## Point defects in crystals that contain aluminium: change in volume per atom, maximum atomic spin moment and distance to the site's neighbours

Using the unnamed code at the r2SCAN level, we have calculated the change in volume per atom, maximum atomic spin moment and distance to the site's neighbours of 7 point defects in crystals that contain aluminium, and the table below sets them side by side.

| crystal | crystal structure | defect | change in volume (%) | max. spin moment of an atom (μB) | mean distance to neighbours (Å) |
|---|---|---|---|---|---|
| AlHO2 | Pa-3 | P-doped, cell of 32 atoms | 14.02 | 0.18 | 1.77 |
| AlIn2BN4 | I-4 | Cd-doped, cell of 40 atoms | 0.06 | 0.11 | 2.26 |
| Al3GaIn2N6 | P3m1 | Si-doped, cell of 36 atoms | 4.47 | 0.23 | 2.40 |
| Al2Ru | Fddd | 25% Mn | -0.04 | 2.09 | 2.64 |
| Ba2AlOsO6 | Fm-3m | La-doped, cell of 30 atoms | -1.08 | 1.26 | 2.72 |
| Mg2AlAgTe4 | I-42m | Sb-doped, cell of 40 atoms | 0.12 | 0.26 | 2.76 |
| ScAl | R-3m | Fe-doped, +4.5% biaxial strain in the (111) plane, cell of 32 atoms | -0.29 | 2.69 | 2.92 |

On the whole, crystals with a larger maximum atomic spin moment also tend to have a larger distance to the site's neighbours, although the trend is not without exceptions. Al2Ru with 25% Mn is one case that doesn't fit. Its maximum atomic spin moment of 2.09 μB is larger than the 0.26 μB of Sb-doped Mg2AlAgTe4. Its distance to the site's neighbours of 2.64 Å is smaller than the 2.76 Å of Sb-doped Mg2AlAgTe4. The distance to the site's neighbours is largest for Fe-doped ScAl, where it reaches 2.92 Å, and smallest for P-doped AlHO2, where it comes to 1.77 Å.